# Values of minimum direct gaps for crystals that contain germanium

This table contains calculated minimum direct gaps for 8 crystals that contain germanium. Method: AM05. Code: ABINIT. Structures: relaxed with r2SCAN prior to these calculations. Unlike the other columns, the mean atomic mass requires no calculation beyond the formula.

```json
[
  {"crystal": "GeC (R3m)", "minimum direct gap (eV)": 3.21, "mean atomic mass (u)": 42.32},
  {"crystal": "GeC (P6_3mc)", "minimum direct gap (eV)": 3.12, "mean atomic mass (u)": 42.32},
  {"crystal": "GeC (wurtzite)", "minimum direct gap (eV)": 2.90, "mean atomic mass (u)": 42.32},
  {"crystal": "ZrTiGe2O6 (I4mm)", "minimum direct gap (eV)": 2.67, "mean atomic mass (u)": 38.03},
  {"crystal": "GeSiC2 (R3m)", "minimum direct gap (eV)": 2.06, "mean atomic mass (u)": 31.18},
  {"crystal": "SiGe2SnO8 (Imm2)", "minimum direct gap (eV)": 1.84, "mean atomic mass (u)": 35.00},
  {"crystal": "ZnGeN2 (R-3m)", "minimum direct gap (eV)": 1.06, "mean atomic mass (u)": 41.51},
  {"crystal": "Si7Ge (Pm)", "minimum direct gap (eV)": 0.34, "mean atomic mass (u)": 33.65}
]
```

A higher mean atomic mass mostly goes with a larger minimum direct gap in these crystals. An exception is ZnGeN2: its mean atomic mass is higher than that of GeSiC2 (41.51 u against 31.18 u), yet its minimum direct gap is smaller (1.06 eV against 2.06 eV).